### Minimum direct gaps of crystals of space group P3m1

Using MS2 as implemented in GPAW 26.7.0, we computed the minimum direct gaps of 18 crystals of space group P3m1, and the table shows them side by side. Before these calculations, the crystal structures were relaxed with PBEsol. The mean atomic mass is not a calculated result. It follows directly from the chemical formula.

| crystal | mean atomic mass (u) | minimum direct gap (eV) |
|---|---|---|
| Li2BrCl | 32.3 | 5.9 |
| Al3As2P | 43.6 | 2.8 |
| YAlN2 | 36.0 | 2.6 |
| SiC | 20.0 | 2.6 |
| ScInO3 | 41.6 | 2.5 |
| MgZnSe2 | 61.9 | 2.1 |
| Zn2SeS | 60.4 | 1.9 |
| Si2Ge | 42.9 | 1.8 |
| Ga6AsP5 | 54.0 | 1.8 |
| Al5InAs6 | 58.3 | 1.6 |
| Ga3As2P | 65.0 | 1.3 |
| Al3SbP2 | 44.1 | 1.3 |
| Zn5PbS6 | 60.5 | 1.2 |
| GaInP2 | 61.6 | 1.1 |
| Cd4SeS3 | 78.1 | 1.1 |
| SiGe7 | 67.1 | 0.4 |
| ZnCdHgTe3 | 126.9 | 0.4 |
| SiGe3 | 61.5 | 0.4 |

In most rows, mean atomic mass and minimum direct gap pull in opposite directions: a higher mean atomic mass usually comes with a smaller minimum direct gap. One pair that goes against it is MgZnSe2 and Al3SbP2. Although MgZnSe2 has the higher mean atomic mass, 61.9 u compared with 44.1 u, its minimum direct gap of 2.1 eV is larger than the 1.3 eV of Al3SbP2. Ga3As2P and SiGe3 likewise do not follow the rule. The mean atomic mass of Ga3As2P is 65.0 u and thus higher than that of SiGe3 at 61.5 u, whereas the minimum direct gap of Ga3As2P, 1.3 eV, is larger than that of SiGe3, 0.4 eV.